# A table of crystals of space group P4/mbm and their volume per atom, lattice parameter c and formation energy

The table lists 6 crystals of space group P4/mbm. For each one it gives the volume per atom, lattice parameter c and formation energy. All values were calculated with SOGGA in VASP.

| crystal | volume per atom (Å³) | c (Å) | formation energy (eV/atom) |
|---|---|---|---|
| Hf3Si2 | 17.449 | 3.59 | -0.9276 |
| Ti3Si2 | 14.725 | 3.35 | -0.8925 |
| V3B2 | 9.587 | 2.98 | -0.8052 |
| Ta3B2 | 12.347 | 3.26 | -0.7491 |
| Nb3B2 | 12.334 | 3.26 | -0.7380 |
| Mo3B2 | 11.137 | 3.12 | -0.4662 |

Hf3Si2 has the largest lattice parameter c in the table, at 3.59 Å. V3B2 has the smallest, at 2.98 Å. As a rule, the volume per atom goes up with the lattice parameter c. It is a tendency, not a law.